# Calculated change in volume per atom, substitution energy and distance to the site's neighbours for copper-doped crystals that contain iron

For 6 copper-doped crystals that contain iron, the change in volume per atom, substitution energy and distance to the site's neighbours were calculated with PBEsol in VASP, and the results are collected below.

```
crystal     crystal structure                      defect  change in volume (%)  substitution energy (eV)  mean distance to neighbours (Å)
FeCo3Ni3Pt              P-4m2  Cu-doped, cell of 32 atoms                  0.27                     0.131                            2.555
LuFe2             cubic Laves  Cu-doped, cell of 24 atoms                  1.04                     0.303                            2.537
Fe2As                  P4/nmm  Cu-doped, cell of 24 atoms                 -0.47                     0.719                            2.515
Fe2Ni               CdI2 type  Cu-doped, cell of 27 atoms                  0.20                     0.342                            2.453
MnAlFe2               Heusler  Cu-doped, cell of 32 atoms                  0.29                     1.394                            2.446
Fe2CoNi3B6               Amm2  Cu-doped, cell of 24 atoms                  0.79                     1.301                            2.168
```

At 1.394 eV, the substitution energy of Cu-doped MnAlFe2 is the highest in the table. At the other end stands Cu-doped FeCo3Ni3Pt, whose substitution energy of 0.131 eV is the lowest. On the whole, the distance to the site's neighbours is smaller where the substitution energy is higher, although the rule is not strict. Not every pair fits, however. Compared with Cu-doped Fe2Ni, Cu-doped Fe2As has the higher substitution energy, 0.719 eV against 0.342 eV, and still its distance to the site's neighbours of 2.515 Å is larger than the 2.453 Å of Cu-doped Fe2Ni.

We treat the defects as neutral, and their energies are taken relative to the pure elements with which atoms are exchanged.